## Calculated mean nearest-neighbour distance and longitudinal speed of sound of crystals that contain yttrium

The table below lists the mean nearest-neighbour distance and longitudinal speed of sound of 9 crystals that contain yttrium, as calculated with PBE in CP2K 2026.2.

| crystal | structure | mean nearest-neighbour distance (Å) | longitudinal speed of sound (km/s) |
|---|---|---|---|
| YSc2N3 | Immm | 2.28 | 8.6 |
| YScN2 | P4/mmm | 2.36 | 8.3 |
| YN | NiAs type | 2.48 | 6.8 |
| LaYAl6 | P-6m2 | 2.86 | 5.6 |
| YRh | CsCl type | 2.97 | 4.4 |
| YZn | CsCl type | 3.11 | 4.3 |
| YGa3 | Cu3Au type | 3.03 | 4.3 |
| YAlIn2 | P4/mmm | 3.19 | 4.0 |
| LaYCl6 | P-6 | 2.88 | 4.0 |

- The mean nearest-neighbour distance ranges from 2.28 Å for YSc2N3 to 3.19 Å for YAlIn2.
- If the crystals are compared pairwise, the one with the higher longitudinal speed of sound mostly has the smaller mean nearest-neighbour distance.
- Exceptions do occur. For YZn, a longitudinal speed of sound of 4.3 km/s is found together with a mean nearest-neighbour distance of 3.11 Å, and for LaYCl6, a longitudinal speed of sound of 4.0 km/s together with a mean nearest-neighbour distance of 2.88 Å. Thus YZn has the higher longitudinal speed of sound, but its mean nearest-neighbour distance is larger.